Crystals of space group P4/nmm and their calculated transverse speed of sound and elastic constant C13

The following table contains transverse speed of sound and elastic constant C13 for 17 crystals of space group P4/nmm. The values were calculated with MACE at the MACE-MPA-0 level.

```
crystal,transverse speed of sound (km/s),C13 (GPa)
ZrNbCN,4.51,159.07
HfTaC2,4.12,152.17
CrWN,2.40,150.92
TiNiGe,2.73,132.38
MoSiAs,3.40,131.75
NbAu,1.63,126.68
ZrSiO,4.45,113.78
ScInN2,4.01,112.13
ZrCoGe2,3.21,100.62
HfTiC2,4.59,100.53
ZrNiGe2,3.09,90.10
Cu2Ag3,1.71,88.41
TiVAs,2.84,87.34
KLaGeO4,3.21,65.44
ZrSiS,4.70,63.84
ZrSiSe,3.70,47.89
NbPO5,3.77,41.86
```

The highest elastic constant C13 in the table is found for ZrNbCN (159.07 GPa), the lowest for NbPO5 (41.86 GPa). No clear relation between the transverse speed of sound and the elastic constant C13 is apparent in this table. The elastic constant C13 is 159.07 GPa for ZrNbCN and 100.53 GPa for HfTiC2, a clear difference, even though the transverse speed of sound is almost the same (4.51 km/s and 4.59 km/s).